## Calculated elastic constant C12 and maximum zone-centre phonon frequency without LO shift for crystals of four elements

Below are the elastic constant C12 and maximum zone-centre phonon frequency without LO shift of 13 crystals of four elements. All values were calculated with PET-OMAD-S in UPET 0.3.1.

```
crystal      structure  C12 (GPa)  max. phonon at Γ, no LO shift (cm⁻¹)
GaInB2N4           I-4      160.8                                 845.0
Al4SbAsN2        P-42m       60.3                                 662.1
YSc4In2N7          R3m      107.6                                 628.5
ZrHfNbN3          P3m1      142.3                                 559.8
Cd3Sn3B2C2       P-6m2       74.9                                 554.9
Zr4AlInN2        P-6m2       78.0                                 531.7
Sr2MgWSe6         I4/m       41.9                                 292.2
Ca6AsPCl6       P4/mmm       14.1                                 290.4
Hf2Ge2SeS         P4mm       96.6                                 255.3
Ga3In2SbAs4        R3m       34.8                                 252.7
Cs2CdSnCl6      P4/mmm       10.4                                 240.1
Cu2AgAuSn2        I4mm       73.4                                 182.4
SnPb2Te2S        P-3m1       24.9                                 175.7
```

Crystals with a higher maximum zone-centre phonon frequency without LO shift mostly have a higher elastic constant C12 as well. An exception is Al4SbAsN2, whose maximum zone-centre phonon frequency without LO shift of 662.1 cm⁻¹ is higher than that of Hf2Ge2SeS (255.3 cm⁻¹), while its elastic constant C12, 60.3 GPa, is lower than that of Hf2Ge2SeS, 96.6 GPa. Another exception is found for Ca6AsPCl6. With 290.4 cm⁻¹, its maximum zone-centre phonon frequency without LO shift is higher than the 182.4 cm⁻¹ of Cu2AgAuSn2, but its elastic constant C12 (14.1 GPa) is lower than that of Cu2AgAuSn2 (73.4 GPa). Grouping the crystals shows that the 5 which contain nitrogen reach a mean maximum zone-centre phonon frequency without LO shift of 645.4 cm⁻¹, against 280.5 cm⁻¹ for the others. Calculations of this kind cannot tell whether every crystal in this list can actually be made. Some are known only on paper.